The table below gives minimum direct gap and volume per atom for 13 crystals of three elements, all calculated with WC using SIESTA.

| crystal | structure | minimum direct gap (eV) | volume per atom (Å³) |
|---|---|---|---|
| RbLaS2 | R-3m | 2.651 | 30.008 |
| Al2CdS4 | I-4 | 2.890 | 22.184 |
| Al3InP4 | Amm2 | 1.383 | 21.950 |
| HfWO5 | I4mm | 1.393 | 19.116 |
| Cs2TiF6 | P-3m1 | 5.035 | 17.983 |
| FeRuSe4 | P2/m | 0.669 | 17.485 |
| NaAgO | I4/mmm | 1.391 | 17.141 |
| LaVO4 | I4_1/amd | 2.987 | 15.102 |
| NbPO5 | C2/c | 2.829 | 12.752 |
| BaTiO3 | P4mm | 2.152 | 12.733 |
| YNbO4 | P2/c | 3.563 | 12.079 |
| GaAl3N4 | Pmm2 | 2.495 | 10.254 |
| NaCoO2 | R-3m | 0.839 | 9.378 |

Between volume per atom and minimum direct gap there is no clear pattern in this table. Of all entries, Cs2TiF6 has the largest minimum direct gap, at 5.035 eV, and FeRuSe4 has the smallest, at 0.669 eV.